I calculated the degree of spin polarisation near the Fermi level, net spin moment per atom and density of states near the Fermi level of 10 crystals of space group P3m1 with WC, using FLEUR, and the table lists the results. The structures used here had been relaxed beforehand with PBEsol, not with the method of the calculations themselves.

| crystal | degree of spin polarisation (%) | net moment per atom (μB) | DOS within 0.2 eV of the Fermi level (states/eV per atom) |
|---|---|---|---|
| Al3CoNiRh | 3 | 0.088 | 0.6 |
| Co2Ni3Pd | 72 | 0.939 | 1.2 |
| AlCoPt | 20 | 0.156 | 0.8 |
| FeCoPt | 63 | 1.531 | 1.2 |
| TaNbCrN3 | 18 | 0.333 | 0.4 |
| FeCoCu | 30 | 1.154 | 1.1 |
| EuZn2BiP | 72 | 1.396 | 0.4 |
| CoIr | 21 | 0.782 | 1.1 |
| CoPdPt | 63 | 0.855 | 1.0 |
| Fe2CoPd | 65 | 1.809 | 1.1 |

I see a general tendency for the degree of spin polarisation near the Fermi level to be higher in crystals whose net spin moment per atom is larger. FeCoPt has a larger net spin moment per atom than Co2Ni3Pd (1.531 μB against 0.939 μB), yet its degree of spin polarisation near the Fermi level is lower: 63 % against 72 %. I compared the 3 crystals that contain palladium with the remainder. Their mean degree of spin polarisation near the Fermi level is 67 %, that of the others 32 %.